For this report, 12 crystals that contain bromine were studied. Their mean nearest-neighbour distance and effective electron mass, as calculated with optB88-vdW in SIESTA, are shown in the table. Calculations of this kind say nothing about whether all of these crystals can be made, and a few of them are known only on paper.

| crystal | structure | mean nearest-neighbour distance (Å) | electron mass (mₑ) |
|---|---|---|---|
| KBr | rock salt | 3.27 | 0.383 |
| Rb5Br2Cl3 | Immm | 3.31 | 0.402 |
| Cs5Br2Cl3 | Immm | 3.48 | 0.375 |
| K2BrCl | C2/m | 3.18 | 0.401 |
| Na4Br3Cl | Pm-3m | 2.95 | 0.336 |
| LiBr | wurtzite | 2.56 | 0.397 |
| YTaIBr7 | P1 | 2.59 | 1.480 |
| SrSnBr4 | P4/nmm | 2.99 | 0.524 |
| CsGeI2Br | Pmm2 | 3.02 | 0.546 |
| Na5Br2Cl3 | Immm | 2.85 | 0.360 |
| RbPbI2Br | Pmmm | 3.30 | 0.252 |
| NaBr | rock salt | 2.99 | 0.321 |

In this table, there is no clear relation between the effective electron mass and the mean nearest-neighbour distance.